In the table below, 17 crystals that contain phosphorus are listed together with their density, mean nearest-neighbour distance and minimum direct gap, which were calculated with r2SCAN using VASP 6.6.1.

```
crystal	structure	density (g/cm³)	mean nearest-neighbour distance (Å)	minimum direct gap (eV)
Ca6P3Br2Cl	P31m	2.5	2.8336	2.515
NaScPBr	R3m	3.2	2.7415	2.567
NaMgP	P4/nmm	2.0	2.6899	2.340
LiIn3P2Te2	P-4m2	4.8	2.6331	1.129
Sn2AsP	R3m	4.3	2.5731	1.432
GaIn4P5	I-4	4.6	2.4606	1.239
Ga7SbAs7P	Cm	5.2	2.4475	0.626
Al2InSbP2	Cm	3.9	2.4447	1.390
Ga8As5P3	P2	4.9	2.3966	1.436
Al2GaInP4	Amm2	3.5	2.3844	1.740
Al4AsP3	R3m	2.7	2.3779	2.616
CaBe2P2	P-3m1	2.5	2.3599	1.745
Al2GaP2N	Imm2	3.3	2.1667	1.202
B2SbP	P3m1	4.9	2.0412	1.355
B3AsP2	Cm	3.8	1.9732	1.540
BP	zinc blende	3.0	1.9624	3.647
K2BaMgP2O8	P-3m1	3.9	1.8275	6.445
```

Of the crystals listed, K2BaMgP2O8 has the largest minimum direct gap, at 6.445 eV, and Ga7SbAs7P the smallest, at 0.626 eV. As a rule, the crystals with the larger minimum direct gap are those with the lower density. This does not hold for K2BaMgP2O8 and CaBe2P2. The minimum direct gap of K2BaMgP2O8 is larger (6.445 eV against 1.745 eV), but its density is higher (3.9 g/cm³ against 2.5 g/cm³).

Some of the crystals considered here exist only on paper, and calculations of this kind give no indication of whether all of them can be made.